Computed elastic constant C13, density and Young's modulus for a set of crystals of space group P-3m1

For 12 crystals of space group P-3m1, the elastic constant C13, density and Young's modulus were calculated with SevenNet-l3i5 using SevenNet. The results are given in the table below.

```
crystal      C13 (GPa)  density (g/cm³)  Young's modulus (GPa)
Cs4PtRhF12          11            4.853                   17.6
ZnCoTe2             49            7.823                   64.2
Ga2InBiO6          131            7.201                  150.1
AlGa3Cu4O8         108            5.806                  157.1
ZrAlN2              84            5.563                  179.1
FePt5              122           19.226                  184.9
Ti3Mo3Si2C4        155            6.148                  213.1
Co3Ni2Pd           175            9.470                  213.6
IrRu               266           17.125                  269.4
Ta2Co9W            185           12.543                  276.9
TaMoC2             187           11.004                  318.5
Hf2TaC2N           183           13.454                  354.4
```

Crystals with a higher Young's modulus generally had a higher elastic constant C13, although the trend was not strict. An exception was Hf2TaC2N, whose Young's modulus of 354.4 GPa exceeded the 269.4 GPa of IrRu, while its elastic constant C13 of 183 GPa was lower than the 266 GPa of IrRu. For the 3 crystals that contain tantalum, the Young's modulus averaged 316.6 GPa. The other crystals averaged 161.0 GPa.